Properties of sheets that contain sulfur: ionisation energy, electron affinity and band gap

The table below lists the ionisation energy, electron affinity and band gap of 7 sheets that contain sulfur, calculated with r2SCAN in VASP 6.6.1. The crystal structures were relaxed beforehand with PBE+D3(BJ).

| crystal | form | ionisation energy (eV) | electron affinity (eV) | band gap (eV) |
|---|---|---|---|---|
| WS2 | parallel, S over S | 5.684 | 3.894 | 1.790 |
| BiSbS3 | 2 layers | 5.989 | 5.106 | 0.883 |
| InS | turned 180°, S over a hollow | 6.340 | 4.532 | 1.808 |
| Hf3TiS8 | single layer | 6.505 | 5.542 | 0.963 |
| ZrS2 | parallel, S over Zr | 6.689 | 5.454 | 1.236 |
| TiSn2S6 | single layer | 6.700 | 5.830 | 0.869 |
| SnS2 | parallel, S over S | 7.054 | 5.251 | 1.803 |

As a rule, though with some exceptions, the ionisation energy is higher for crystals whose electron affinity is larger. Against this tendency, the ionisation energy of Hf3TiS8 is lower than that of SnS2, 6.505 eV as opposed to 7.054 eV, even though Hf3TiS8 has the larger electron affinity of the two (5.542 eV as opposed to 5.251 eV). Among these crystals, SnS2 shows the highest ionisation energy (7.054 eV), while WS2 shows the lowest (5.684 eV).